**Formation energy, maximum zone-centre phonon frequency without LO shift and density of crystals that contain bismuth**

The table lists 6 crystals that contain bismuth with their formation energy, maximum zone-centre phonon frequency without LO shift and density. We calculate all values with LDA in GPAW 26.7.0.

| crystal | structure | formation energy (eV/atom) | max. phonon at Γ, no LO shift (cm⁻¹) | density (g/cm³) |
|---|---|---|---|---|
| CoBi | NiAs type | 0.1005 | 239.39 | 12.8 |
| GaInBiAs | P3m1 | −0.0797 | 243.89 | 6.8 |
| ZnGaNiBi | P3m1 | −0.0818 | 257.59 | 9.5 |
| Li2CuBi | Heusler | −0.2204 | 340.51 | 7.5 |
| LuPtBi | half-Heusler | −1.0063 | 133.98 | 13.9 |
| YPtBi | half-Heusler | −1.0965 | 169.04 | 11.5 |

The table shows a trend. The maximum zone-centre phonon frequency without LO shift is usually lower in crystals whose density is higher. YPtBi has a density of 11.5 g/cm³ and a maximum zone-centre phonon frequency without LO shift of 169.04 cm⁻¹. CoBi has a higher density, 12.8 g/cm³. Its maximum zone-centre phonon frequency without LO shift, 239.39 cm⁻¹, is nonetheless higher. This pair goes against the trend. The maximum zone-centre phonon frequency without LO shift of Li2CuBi is 340.51 cm⁻¹. This is the highest value here. The lowest value belongs to LuPtBi, at 133.98 cm⁻¹.